## Density and volume per atom calculated for elemental crystals

Calculated values of density and volume per atom are given below for 13 elemental crystals. All were obtained with revPBE+D3(BJ) using VASP 6.6.1.

| crystal | structure | density (g/cm³) | volume per atom (Å³) |
|---|---|---|---|
| Mg | hcp | 1.904 | 21.2 |
| Ti | hcp | 4.962 | 16.0 |
| Ge | I4_1/amd | 6.634 | 18.2 |
| Sb | hcp | 8.058 | 25.1 |
| Si | Im-3m | 1.893 | 24.6 |
| I | I4/mmm | 5.847 | 36.0 |
| Cl | Cmce | 2.133 | 27.6 |
| Sn | I4_1/amd | 7.358 | 26.8 |
| Sn | diamond | 5.553 | 35.5 |
| Ga | I4/mmm | 6.575 | 17.6 |
| As | R-3m | 6.177 | 20.1 |
| Si | P6_3/mmc | 2.382 | 19.6 |
| Si | hcp | 3.604 | 12.9 |

The highest density in the table is found for Sb (8.058 g/cm³), the lowest for Si (Im-3m) (1.893 g/cm³). The volume per atom and the density do not appear to be related in any clear way here. To obtain the density in g/cm³, the mean atomic mass is taken in u, divided by the volume per atom in Å³, and multiplied by 1.6605.